**Crystals of space group I4/mmm that contain oxygen: calculated formation energy, elastic constant C44 and mean nearest-neighbour distance**

The values in the table below are the formation energy, elastic constant C44 and mean nearest-neighbour distance of 8 crystals of space group I4/mmm that contain oxygen, calculated with MACE-MPA-0+D3(BJ) using MACE 0.3.16. I included the mean atomic mass, though it comes from the formula alone and not from the calculations.

| crystal | mean atomic mass (u) | formation energy (eV/atom) | C44 (GPa) | mean nearest-neighbour distance (Å) |
|---|---|---|---|---|
| AlO | 21 | -2.534 | 59.1 | 1.914 |
| Mg4ZnO5 | 24 | -2.675 | 123.2 | 2.102 |
| Sr2SiO4 | 38 | -3.099 | 78.6 | 2.040 |
| BaLi2Ta2O7 | 52 | -2.983 | 82.2 | 2.060 |
| La2ZnO4 | 58 | -2.989 | 47.6 | 2.138 |
| Sr2Ca2As2O | 60 | -1.651 | 29.2 | 2.622 |
| InO | 65 | -1.446 | 16.9 | 2.210 |
| Sr4Sb2O | 87 | -1.683 | 22.9 | 2.823 |

No crystal in the table has an elastic constant C44 above that of Mg4ZnO5, which is 123.2 GPa, or below that of InO, which is 16.9 GPa. The mean atomic mass and the elastic constant C44 broadly run against each other here, so that a higher mean atomic mass usually comes with a lower elastic constant C44. Not every pair fits, though. BaLi2Ta2O7 has a mean atomic mass of 52 u and AlO one of 21 u, so BaLi2Ta2O7 is the one with the higher mean atomic mass, and still its elastic constant C44 of 82.2 GPa is higher than the 59.1 GPa of AlO.